Effective hole mass and minimum direct gap of crystals of two elements from calculation

We calculate the effective hole mass and minimum direct gap of 6 crystals of two elements with optB88-vdW, using SIESTA 5.4.2, and collect the results in the table below. A separate PBE relaxation fixed the crystal structures before this step. The column with the mean atomic mass follows from the formula and does not depend on the calculations.

| crystal | structure | hole mass (mₑ) | minimum direct gap (eV) | mean atomic mass (u) |
|---|---|---|---|---|
| Si11Ge | Cm | 0.208 | 1.129 | 31.8 |
| In2Se3 | Cc | 0.294 | 0.538 | 93.3 |
| Ga2Se3 | Cc | 0.330 | 0.973 | 75.3 |
| SiC | P6_3mc | 0.642 | 3.010 | 20.0 |
| Al2O3 | R-3c | 1.232 | 6.037 | 20.4 |
| Ga2O3 | R-3c | 1.404 | 2.469 | 37.5 |

As the minimum direct gap rises, the effective hole mass tends to rise too. Si11Ge and In2Se3 go against the tendency. The minimum direct gap of Si11Ge is larger (1.129 eV, compared with 0.538 eV), and still its effective hole mass is smaller: 0.208 mₑ compared with 0.294 mₑ. Ga2O3 has the largest effective hole mass in the table, 1.404 mₑ, and Si11Ge has the smallest, 0.208 mₑ.